### The volume per atom and density of crystals of space group I4/mmm from calculation

For 10 crystals of space group I4/mmm, the table gives the volume per atom and density as calculated with PET-OMAD-S in UPET. Unlike the other columns, the mean atomic mass follows directly from the formula.

```
crystal    volume per atom (Å³)  mean atomic mass (u)  density (g/cm³)
Pd2W                       14.8                   132           14.805
AlAu2                      16.1                   140           14.475
Hf4CN3                     11.6                    96           13.769
Ti2W3                      15.8                   129           13.577
ZrCd2                      20.3                   105            8.607
TlNi2Se2                   19.0                    96            8.380
SnPb4S5                    25.3                   111            7.265
Ba3La2S6                   32.3                    80            4.118
CsS2                       33.4                    66            3.261
CsK3I2Cl2                  40.3                    72            2.959
```

Of all entries, CsK3I2Cl2 has the largest volume per atom and Hf4CN3 the smallest volume per atom, with 40.3 Å³ and 11.6 Å³. The crystals with a larger volume per atom mostly have a lower density. Compared with Hf4CN3, Pd2W has the larger volume per atom (14.8 Å³ against 11.6 Å³), yet its density is higher, at 14.805 g/cm³ against 13.769 g/cm³. Although the atoms of Pd2W take up more room than those of Hf4CN3, they are heavier on average (132 u against 96 u), which makes Pd2W the denser of the two. The 3 crystals that contain sulfur have a mean volume per atom of 30.3 Å³, the others one of 19.7 Å³.